Maximum shift of a host atom, outward shift of the neighbours and defect formation energy of germanium vacancies

The following values of maximum shift of a host atom, outward shift of the neighbours and defect formation energy were obtained by calculation for 17 germanium vacancies. All calculations used PET-OMAD-S as implemented in UPET 0.3.1.

```
crystal      crystal structure                                                defect  max. shift of a host atom (Å)  mean outward shift of neighbours (Å)  defect formation energy (eV)
LaCu2Ge2                I4/mmm                          Ge vacancy, cell of 24 atoms                          0.152                                −0.111                          1.71
Hf3Ge2                  P4/mbm                          Ge vacancy, cell of 39 atoms                          0.118                                −0.018                          3.00
Si3Ge2O10                 Imm2                          Ge vacancy, cell of 29 atoms                          1.275                                −0.337                          9.41
SiGe3                     C2/m  Ge vacancy (next to 3 Ge and 1 Si), cell of 31 atoms                          0.574                                −0.447                          2.47
Ge2SnS3                   P3m1            Ge vacancy (site 2 of 2), cell of 23 atoms                          0.220                                 0.122                          0.28
Ca2Pd3Ge                  R-3m                          Ge vacancy, cell of 23 atoms                          0.080                                 0.030                          2.44
LaIr3Ge2                P6/mmm                          Ge vacancy, cell of 35 atoms                          0.145                                −0.007                          1.95
Si7Ge                    P-43m                          Ge vacancy, cell of 31 atoms                          0.401                                −0.401                          3.43
SiGe                        Cm            Ge vacancy (site 1 of 6), cell of 35 atoms                          1.615                                −0.580                          2.63
Si3Ge2Sn2C3                R3m            Ge vacancy (3-fold site), cell of 29 atoms                          0.562                                −0.534                          0.95
SiGe7                     Amm2            Ge vacancy (site 2 of 5), cell of 31 atoms                          0.837                                −0.426                          2.23
GeSn2C                     R3m                          Ge vacancy, cell of 27 atoms                          0.450                                −0.357                         −0.37
W5Ge3                 P6_3/mcm                          Ge vacancy, cell of 31 atoms                          0.267                                −0.110                          1.54
Sc5Ta5Ge6                   Pm            Ge vacancy (site 1 of 6), cell of 31 atoms                          0.099                                −0.038                          3.39
Si4Ge5Sn2C                  Cm            Ge vacancy (site 2 of 5), cell of 23 atoms                          1.683                                −0.451                          1.34
Ge6TeSe5                    Cm            Ge vacancy (site 4 of 4), cell of 35 atoms                          0.226                                 0.032                          0.27
SiGe3Sn4                    Pm            Ge vacancy (site 3 of 3), cell of 31 atoms                          0.711                                −0.508                          1.43
```

The data indicate that a smaller maximum shift of a host atom is usually found alongside a larger outward shift of the neighbours. The Ge vacancy in Si3Ge2O10 and the Ge vacancy in Si3Ge2Sn2C3 do not follow the tendency. The outward shift of the neighbours is −0.337 Å for the Ge vacancy in Si3Ge2O10 and −0.534 Å for the Ge vacancy in Si3Ge2Sn2C3, so larger for the Ge vacancy in Si3Ge2O10, while the maximum shift of a host atom of the Ge vacancy in Si3Ge2O10 (1.275 Å) is larger than that of the Ge vacancy in Si3Ge2Sn2C3 (0.562 Å).